Here we have 11 nitrogen vacancies. Their defect formation energy and maximum gap near the Fermi level were computed with PBEsol, using the unnamed code.

| crystal | crystal structure | defect | defect formation energy (eV) | max. gap near the Fermi level (eV) |
|---|---|---|---|---|
| Ga3AlN4 | Cm | N vacancy (site 3 of 4), cell of 31 atoms | 4.06 | 1.919 |
| Si2N2O | Cmc2_1 | N vacancy, cell of 29 atoms | 5.61 | 1.892 |
| YAl6GaIn4N12 | P1 | N vacancy (site 8 of 12), cell of 23 atoms | 4.63 | 1.568 |
| Al3InN4 | P3m1 | N vacancy (site 3 of 4), cell of 31 atoms | 5.30 | 1.452 |
| ScAl2GaN4 | Pm | N vacancy (next to 1 Al, 1 Ga and 2 Sc), +3% biaxial strain in the (010) plane, cell of 31 atoms | 3.74 | 1.244 |
| ZrHf2Si3N8 | P1 | N vacancy (site 8 of 8), cell of 27 atoms | 3.23 | 1.078 |
| Sc2GaInN4 | R-3m | N vacancy (next to 3 Ga and 3 Sc), cell of 31 atoms | 3.20 | 1.015 |
| SiGe5N8 | Pm | N vacancy (site 7 of 8), cell of 27 atoms | 2.55 | 0.709 |
| Y3Al2GaIn2N8 | Cm | N vacancy (next to 2 Al, 1 Ga and 3 Y), cell of 31 atoms | 3.19 | 0.600 |
| YN | P6_3/mmc | N vacancy, cell of 47 atoms | 3.62 | 0.539 |
| GaInN2 | P3m1 | N vacancy (site 2 of 6), cell of 35 atoms | 1.60 | 0.370 |

There is a clear tendency in the table for a higher defect formation energy to come with a larger maximum gap near the Fermi level. The tendency does not hold for the N vacancy in Al3InN4 and the N vacancy in Ga3AlN4. The defect formation energy is 5.30 eV for the N vacancy in Al3InN4 and 4.06 eV for the N vacancy in Ga3AlN4, while the maximum gap near the Fermi level is 1.452 eV and 1.919 eV respectively, so the maximum gap near the Fermi level of the N vacancy in Al3InN4 is smaller.

Likewise, when we compare the N vacancy in YN with the N vacancy in Sc2GaInN4, we see a higher defect formation energy for the N vacancy in YN (3.62 eV vs. 3.20 eV) together with a smaller maximum gap near the Fermi level (0.539 eV vs. 1.015 eV). The highest defect formation energy in the table belongs to the N vacancy in Si2N2O (5.61 eV), the lowest to the N vacancy in GaInN2 (1.60 eV).

We treat neutral defects only, with energies given for exchange of atoms with the pure elements.